# The maximum atomic spin moment and density of states near the Fermi level of point defects in crystals that contain molybdenum

Using CP2K 2026.2 with PBE, the maximum atomic spin moment and density of states near the Fermi level were calculated for 6 point defects in crystals that contain molybdenum, and the results are gathered in the table. The structures used here come from a prior relaxation with PBEsol.

```
crystal   crystal structure                        defect  max. spin moment of an atom (μB)  DOS within 0.4 eV of the Fermi level (states/eV per atom)
Ru6WMo                P-6m2    Fe-doped, cell of 24 atoms                               0.0                                                       0.99
WMoN2                  P3m1    Mn-doped, cell of 32 atoms                               3.3                                                       0.39
TiAl4Mo                C2/m    Cr-doped, cell of 24 atoms                               0.0                                                       0.52
W3MoSi8                P2/m    Mn-doped, cell of 24 atoms                               1.0                                                       0.17
MnAl2Mo3               P4mm  Mn vacancy, cell of 23 atoms                               0.0                                                       0.76
NbMoN2                P-3m1    Mn-doped, cell of 32 atoms                               4.0                                                       0.36
```

Broadly, crystals with a higher density of states near the Fermi level tend to have a smaller maximum atomic spin moment. Still, there are departures from the trend, such as Mn-doped WMoN2 and Mn-doped W3MoSi8. Here Mn-doped WMoN2 has the higher density of states near the Fermi level, at 0.39 states/eV per atom against 0.17 states/eV per atom, while its maximum atomic spin moment is larger, at 3.3 μB against 1.0 μB.